### Calculated formation energy and density of crystals that contain palladium

The table lists the formation energy and density of 9 crystals that contain palladium, calculated with r2SCAN in the unnamed code.

```
crystal,structure,formation energy (eV/atom),density (g/cm³)
BaPd4O8,R-3m,-0.8409,5.5
Ba2ZrPdO6,Fm-3m,-2.6237,6.9
La2ZnPd2Sn,Pc,-0.7790,7.8
PdRu3Si2Ge2,Pm,-0.4573,8.8
Ni2Pd2SiGe,P-6m2,-0.2562,9.2
CuPdSn,I4/mmm,-0.2397,9.6
CuPd2Sb,P3m1,0.0884,9.7
MnFeNi3Pd3,Pmmm,-0.2068,9.8
In3Cu2Au4Pd3,P3m1,-0.0275,11.3
```

Of the crystals in the table, CuPd2Sb has the highest formation energy, 0.0884 eV/atom, and Ba2ZrPdO6 the lowest formation energy, -2.6237 eV/atom. Crystals with a higher formation energy tend to have a higher density as well, though not without exception.

Compare BaPd4O8 and Ba2ZrPdO6: the first has the higher formation energy, -0.8409 eV/atom against -2.6237 eV/atom, but its density is lower, 5.5 g/cm³ against 6.9 g/cm³. Among the crystals, 3 contain copper. Their formation energies average -0.0596 eV/atom, those of the others -0.8607 eV/atom.